## Distance to the site's neighbours and change in volume per atom of point defects in crystals that contain selenium

Listed below are 6 point defects in crystals that contain selenium with their distance to the site's neighbours and change in volume per atom, all calculated with PW91 using SIESTA.

\begin{tabular}{lrrrr}
\hline
crystal & crystal structure & defect & mean distance to neighbours (Å) & change in volume (\%) \\
\hline
Zn8SeS7 & Pm & 6.25\% Al & 2.345 & 1.6 \\
Zn2SeS & Pmn2\_1 & 12.5\% As & 2.432 & 1.0 \\
PdSeO4 & C2/c & 16.7\% Ag & 2.199 & -0.2 \\
ZnHgSe2 & R3m & Al-doped, −1\% biaxial strain in the (0001) plane, cell of 28 atoms & 2.440 & -0.5 \\
Cd2SeS & P3m1 & 5.56\% Ag & 2.633 & -0.5 \\
Zn5Hg3Se8 & Pm & 6.25\% As & 2.513 & -0.6 \\
\hline
\end{tabular}

The largest change in volume per atom in the table belongs to Zn8SeS7 with 6.25% Al, at 1.6 %, and the smallest to Zn5Hg3Se8 with 6.25% As, at -0.6 %. Most crystals with a larger change in volume per atom show a smaller distance to the site's neighbours. An exception appears when Zn8SeS7 with 6.25% Al is compared with PdSeO4 with 16.7% Ag. With a change in volume per atom of 1.6 % against -0.2 %, Zn8SeS7 with 6.25% Al has the larger change in volume per atom, while its distance to the site's neighbours (2.345 Å) is larger than that of PdSeO4 with 16.7% Ag (2.199 Å). Averaged over the 3 crystals that contain sulfur, the change in volume per atom is 0.7 %. The remaining crystals average -0.4 %.